# Table of heat capacity at 300 K, formation energy and Poisson's ratio: crystals that contain gallium

Using UPET 0.3.1 at the PET-OMAD-S level, I obtained the heat capacity at 300 K, formation energy and Poisson's ratio of 10 crystals that contain gallium, as listed below.

```
crystal     structure  isobaric heat capacity at 300 K (J/(K·mol of atoms))  formation energy (eV/atom)  Poisson's ratio
Al2GaInN4       P-42m                                                  17.3                     -0.8478             0.28
TiGa3N4         Pm-3m                                                  20.4                     -0.5105             0.25
Ga2HgSe4          I-4                                                  23.9                     -0.4887             0.27
Ga4PN3          P-43m                                                  19.6                     -0.3633             0.27
AlGaInAs3        Imm2                                                  23.2                     -0.2984             0.29
AlGa2SbP2        P3m1                                                  22.3                     -0.2942             0.28
GaInP2          P-4m2                                                  22.4                     -0.2815             0.29
GaIn2SbAs2      I-4m2                                                  23.9                     -0.1522             0.30
GaAlSb2           R3m                                                  23.4                     -0.1186             0.26
GaIn2Sb3         P3m1                                                  24.3                     -0.0741             0.29
```

In this table GaIn2Sb3 has the highest formation energy, -0.0741 eV/atom, and Al2GaInN4 the lowest, -0.8478 eV/atom. Crystals with a higher formation energy mostly have a higher heat capacity at 300 K as well.

I note an exception in GaInP2 and Ga2HgSe4: GaInP2 has the higher formation energy (-0.2815 eV/atom, against -0.4887 eV/atom for Ga2HgSe4), while its heat capacity at 300 K of 22.4 J/(K·mol of atoms) is lower than the 23.9 J/(K·mol of atoms) of Ga2HgSe4. Averaged over the 3 crystals that contain nitrogen, the formation energy is -0.5739 eV/atom. The remaining crystals average -0.2440 eV/atom.